Each row holds one of 9 films that contain cadmium. The columns give the minimum direct gap and electron affinity, calculated with PBE+D3(BJ) in SIESTA 5.4.2. The structures used here come from an earlier relaxation with PBEsol.

```
crystal            crystal structure    film  minimum direct gap (eV)  electron affinity (eV)
CdO(10-10)                  wurtzite  12.6 Å                      0.3                   5.213
ZnCdHg4Se6(010)                   Cm  19.2 Å                      0.5                   4.919
CdSe(10-10)                 wurtzite   7.4 Å                      1.6                   4.170
Cd2AsBr(11-20)                  P3m1   6.7 Å                      1.3                   3.949
MgZn2CdO4(010)                    Cm   5.0 Å                      1.7                   3.924
CdHg4Te4Se(11-20)                R3m   9.1 Å                      1.1                   3.897
MgCd4Se5(100)                  I-4m2   6.4 Å                      1.8                   3.711
HgCdTe2(11-20)                  P3m1   9.2 Å                      1.5                   3.613
Be2CdHgS4(11-20)                P3m1   7.5 Å                      2.1                   3.597
```

As a rule, a larger electron affinity comes with a smaller minimum direct gap. The trend is clear but not strict. CdSe(10-10) and CdHg4Te4Se(11-20) go against this tendency. CdSe(10-10) has the larger electron affinity of the two (4.170 eV against 3.897 eV). Yet its minimum direct gap is larger (1.6 eV against 1.1 eV).